**Table of lattice parameter a and bulk modulus for crystals of space group I-4m2 that contain selenium**

For 7 crystals of space group I-4m2 that contain selenium, the lattice parameter a and bulk modulus were calculated with PET-MAD-S 1.6, using UPET, and the results are collected in the following table.

| crystal | a (Å) | bulk modulus (GPa) |
|---|---|---|
| MgHg4Te3Se2 | 4.52 | 41.60 |
| MgCd4Te3Se2 | 4.50 | 41.17 |
| LiIn2BiSe2 | 4.41 | 34.11 |
| MgZn4Te3Se2 | 4.24 | 49.46 |
| Cd3SeS2 | 4.22 | 56.44 |
| Zn5Se4S | 3.97 | 63.35 |
| Zn3Cd2SeS4 | 3.96 | 65.57 |

Zn3Cd2SeS4 shows the highest bulk modulus in the table (65.57 GPa), while the lowest belongs to LiIn2BiSe2 (34.11 GPa). In general, a higher bulk modulus goes together with a smaller lattice parameter a. An exception is MgHg4Te3Se2. Its bulk modulus of 41.60 GPa exceeds the 34.11 GPa of LiIn2BiSe2, but its lattice parameter a, 4.52 Å, is larger than that of LiIn2BiSe2, 4.41 Å. The bulk modulus does not change in one direction along the series MgZn4Te3Se2 49.46 GPa, MgCd4Te3Se2 41.17 GPa, MgHg4Te3Se2 41.60 GPa, although only one element is replaced by the next one down its group. The 3 crystals that contain sulfur have a mean bulk modulus of 61.79 GPa, while the others have one of 41.59 GPa.